**Debye temperature and mean nearest-neighbour distance of selected crystals of four elements**

Using MACE 0.3.16 at the MACE-MPA-0 level, the Debye temperature and mean nearest-neighbour distance were obtained for 13 crystals of four elements. They are listed below.

| crystal | elastic Debye temperature (K) | mean nearest-neighbour distance (Å) |
|---|---|---|
| AlGaB2O6 (R32) | 838.86 | 1.5056 |
| Sc8AlInN10 (P4/m) | 814.86 | 2.1946 |
| ZnAl4CdO8 (F-43m) | 608.16 | 1.9527 |
| Sc2Al3InN6 (P1) | 567.47 | 1.9508 |
| Sc2TaNbO8 (Cmmm) | 567.09 | 2.0156 |
| KYSn2O6 (P4/mmm) | 545.98 | 2.1925 |
| LiTi2BiO6 (P4/mmm) | 525.61 | 2.0899 |
| V2CoNiSi2 (P-4m2) | 496.87 | 2.3438 |
| Fe4CoNi4Pt (Pm) | 409.53 | 2.5175 |
| SrTaRu2Si2 (P4mm) | 263.21 | 2.5861 |
| Al2Ga3Sb3As2 (R3m) | 260.05 | 2.5706 |
| YCdBrO2 (P2_1/m) | 220.13 | 2.3270 |
| In4SbAs2P (I-4) | 209.50 | 2.6538 |

The highest Debye temperature belongs to AlGaB2O6 (838.86 K) and the lowest to In4SbAs2P (209.50 K). The Debye temperature tends to fall as the mean nearest-neighbour distance rises.

Sc8AlInN10 and Sc2TaNbO8 go against this: Sc8AlInN10 has the larger mean nearest-neighbour distance (2.1946 Å against 2.0156 Å), yet its Debye temperature is higher (814.86 K against 567.09 K). Fe4CoNi4Pt and YCdBrO2 are a further exception. Fe4CoNi4Pt has the larger mean nearest-neighbour distance (2.5175 Å against 2.3270 Å), yet its Debye temperature of 409.53 K is higher than that of YCdBrO2, which is 220.13 K.